Crystals of three elements: elastic constant C11, elastic constant C44 and band gap

For 6 crystals of three elements, the elastic constant C11, elastic constant C44 and band gap were calculated with PBE using VASP, and the results are given below.

```
crystal,structure,C11 (GPa),C44 (GPa),band gap (eV)
Sc2GaN3,I4/mmm,390.6,151.1,0.5
HfSiC2,P-4m2,310.5,25.7,0.0
HfCdO3,R32,218.4,37.9,2.3
MgGa2P2,P6_3/mmc,133.9,33.1,0.0
GaAgSi,half-Heusler,82.8,0.2,0.0
Rb2PtC2,P-3m1,35.2,5.1,1.1
```

For most crystals in the table, a higher elastic constant C11 is accompanied by a higher elastic constant C44. Against this tendency, the elastic constant C44 of HfSiC2 (25.7 GPa) is lower than that of HfCdO3 (37.9 GPa), even though the elastic constant C11 of HfSiC2 (310.5 GPa) is higher than that of HfCdO3 (218.4 GPa). At the upper end of the range of elastic constant C44 lies Sc2GaN3 with 151.1 GPa. At the lower end lies GaAgSi with 0.2 GPa.